Calculations with PET-OMat-S in UPET were carried out for 12 crystals that contain tellurium. The table gives the resulting mean nearest-neighbour distance and density. The mean atomic mass is obtained from the composition and does not depend on the calculations.

| crystal | mean atomic mass (u) | mean nearest-neighbour distance (Å) | density (g/cm³) |
|---|---|---|---|
| Zr6TeSe5 (P-62m) | 89 | 2.755 | 7.2 |
| V3Ag2TeS6 (P-62m) | 57 | 2.409 | 5.3 |
| KLaTeS (R3m) | 84 | 3.124 | 4.1 |
| TaNbTe5 (Pm) | 130 | 2.714 | 6.0 |
| Sc4Te3 (R-3m) | 80 | 2.920 | 5.1 |
| LuTe (NiAs type) | 151 | 3.040 | 9.1 |
| Zn2CdTe3 (Cm) | 104 | 2.708 | 5.5 |
| Mg2Hg2Te3S (Pmm2) | 108 | 2.679 | 5.5 |
| Mg5HgTe4Se2 (P3m1) | 83 | 2.716 | 4.2 |
| ZnBe2CdTe4 (Cm) | 88 | 2.534 | 5.4 |
| CdAg2SnTe3S (P1) | 108 | 2.645 | 5.6 |
| MgMnTeSe (Cm) | 71 | 2.799 | 5.1 |

Of the crystals in the table, LuTe has the highest density at 9.1 g/cm³, and KLaTeS the lowest at 4.1 g/cm³. In general, the mean atomic mass is higher where the density is higher, with some exceptions. The tendency does not hold for V3Ag2TeS6 and KLaTeS: with 5.3 g/cm³ the density of V3Ag2TeS6 is higher than the 4.1 g/cm³ of KLaTeS, while the mean atomic mass of V3Ag2TeS6, 57 u, is lower than that of KLaTeS, 84 u. Density is the mean atomic mass divided by the volume per atom. The volume per atom of KLaTeS is 34.22 Å³, against 17.97 Å³ for V3Ag2TeS6, and this difference outweighs the greater atomic mass of KLaTeS. The comparison of Zr6TeSe5 with Mg2Hg2Te3S gives a further counterexample. Here Zr6TeSe5 has the higher density (7.2 g/cm³ versus 5.5 g/cm³), and its mean atomic mass, at 89 u, is nevertheless lower than the value of 108 u for Mg2Hg2Te3S. That Mg2Hg2Te3S is less dense than Zr6TeSe5 while having heavier atoms is explained by the space these atoms take up. The volume per atom is 32.69 Å³, compared with 20.67 Å³ for Zr6TeSe5.